### Table of mean nearest-neighbour distance and density for crystals that contain tin

This entry holds the mean nearest-neighbour distance and density of 9 crystals that contain tin, as calculated with PET-OMAD-S in UPET. The mean atomic mass column comes from the formulas, not from the calculations.

| crystal | mean atomic mass (u) | mean nearest-neighbour distance (Å) | density (g/cm³) |
|---|---|---|---|
| SrSnB2O6 (R-3) | 32.4 | 1.563 | 4.53 |
| GeSnO4 (Pmn2_1) | 42.6 | 1.940 | 6.56 |
| Si3Sn (P3) | 50.7 | 2.411 | 3.65 |
| SiSnC (P3m1) | 52.9 | 2.070 | 4.91 |
| LiZnAuSn (F-43m) | 97.0 | 2.810 | 9.43 |
| GeSnPbC (P-4m2) | 102.6 | 2.407 | 7.46 |
| YSn3 (Cu3Au type) | 111.3 | 3.285 | 7.37 |
| CdSnBiAs (R3m) | 128.8 | 2.687 | 6.64 |
| TaSn (WC type) | 149.8 | 2.758 | 8.96 |

Of all entries, LiZnAuSn shows the highest density (9.43 g/cm³) and Si3Sn the lowest (3.65 g/cm³). There is a tendency for mean atomic mass and density to go up together, with some exceptions. CdSnBiAs and LiZnAuSn go against this tendency. CdSnBiAs has the higher mean atomic mass (128.8 u against 97.0 u), yet its density is lower (6.64 g/cm³ against 9.43 g/cm³). One might expect CdSnBiAs to be denser than LiZnAuSn, given its heavier atoms. It is less dense because its atoms take up more room: 32.22 Å³ per atom versus 17.07 Å³. With density being mean atomic mass over volume per atom, that is the full explanation.